Calculated values of substitution energy, distance to the site's neighbours and change in volume per atom are given for 14 point defects in crystals that contain zinc. All calculations were carried out in the unnamed code at the r2SCAN+D3(BJ)-ATM level.

```
crystal	crystal structure	defect	substitution energy (eV)	mean distance to neighbours (Å)	change in volume (%)
InGaZnO4	R3m	B-doped, cell of 28 atoms	1.4	1.76	-3.01
ZnGeO3	Pnma	Si-doped, cell of 40 atoms	-2.8	1.82	-1.36
Sr2ZnMoO6	I4/m	V-doped, cell of 40 atoms	0.9	1.88	-1.53
Mg2ZnCdO4	P4/mmm	N-doped, cell of 32 atoms	4.8	2.17	-0.26
ZnCuO2	P3m1	F-doped, cell of 36 atoms	-1.4	2.20	1.71
Cu2ZnSnSe4	I-4	Ir-doped, cell of 40 atoms	2.7	2.40	0.32
ZnS	P6_3mc	Ge-doped, cell of 32 atoms	4.6	2.43	1.12
Cu2ZnSnS4	I-4	Cd-doped, cell of 32 atoms	0.4	2.49	-0.07
ZnCu2SiSe4	Pmn2_1	Ga-doped, cell of 32 atoms	1.4	2.57	1.20
ZnCu2SiTe4	I-42m	Sn-doped, cell of 32 atoms	1.8	2.59	0.01
ZnGeSb2	I-42d	Sn-doped, cell of 32 atoms	0.5	2.62	-0.10
Zn3Ga2Se6	R3	In-doped, cell of 33 atoms	1.6	2.69	2.42
Mg2Zn2Hg3Te7	Cm	Ga-doped, cell of 28 atoms	1.0	2.74	1.32
ZnTe	zinc blende	Zr-doped, cell of 32 atoms	1.1	2.83	1.99
```

The largest change in volume per atom in the table is found for In-doped Zn3Ga2Se6 (2.42 %), the smallest for B-doped InGaZnO4 (−3.01 %). Crystals with a larger distance to the site's neighbours tend to have a larger change in volume per atom as well. Against this tendency, the change in volume per atom of Sn-doped ZnGeSb2 (−0.10 %) is smaller than that of F-doped ZnCuO2 (1.71 %), even though the distance to the site's neighbours of Sn-doped ZnGeSb2 (2.62 Å) is larger than that of F-doped ZnCuO2 (2.20 Å). All defects are treated as neutral. Their energies refer to atoms exchanged with the pure elements.